Mean nearest-neighbour distance, effective electron mass, density and minimum direct gap for a set of crystals that contain gallium

This table collects mean nearest-neighbour distance, effective electron mass, density and minimum direct gap for 9 crystals that contain gallium, each calculated with PBE in VASP 6.6.1.

| crystal | mean nearest-neighbour distance (Å) | electron mass (mₑ) | density (g/cm³) | minimum direct gap (eV) |
|---|---|---|---|---|
| GaHO2 (Pmn2_1) | 1.39 | 0.276 | 5.18 | 3.0 |
| ScAl2GaS6 (R3) | 2.41 | 0.846 | 3.18 | 1.9 |
| Al3Ga2As3P2 (Cm) | 2.42 | 0.263 | 3.75 | 1.5 |
| Al2Ga2InP5 (Imm2) | 2.40 | 0.362 | 3.52 | 1.4 |
| K2NaGaP2 (Ibam) | 2.80 | 0.171 | 2.47 | 1.3 |
| Y4GaN5 (R-3m) | 2.38 | 0.277 | 5.99 | 1.2 |
| AlGaIn2P4 (P-4m2) | 2.45 | 0.104 | 3.98 | 1.1 |
| Zn4GaInO7 (P6_3/mmc) | 2.00 | 0.166 | 5.78 | 1.0 |
| Sc2AlGa2N5 (I4mm) | 2.07 | 0.234 | 5.25 | 0.4 |

- As a rule, the entries with a larger mean nearest-neighbour distance are those with a lower density.
- Y4GaN5 and GaHO2 go against this: Y4GaN5 has the larger mean nearest-neighbour distance of the two (2.38 Å against 1.39 Å), yet its density is higher, 5.99 g/cm³ against 5.18 g/cm³.
- Likewise, AlGaIn2P4 has a larger mean nearest-neighbour distance than ScAl2GaS6, 2.45 Å compared with 2.41 Å, while its density is higher, with 3.98 g/cm³ for AlGaIn2P4 and 3.18 g/cm³ for ScAl2GaS6.
- Al2Ga2InP5 and Y4GaN5 match closely in mean nearest-neighbour distance (2.40 Å, 2.38 Å) and still differ clearly in density (3.52 g/cm³, 5.99 g/cm³).
- Mean nearest-neighbour distance ranges from 1.39 Å for GaHO2 up to 2.80 Å for K2NaGaP2.

Some of these crystals exist only on paper, and calculations like these cannot show which ones can be made.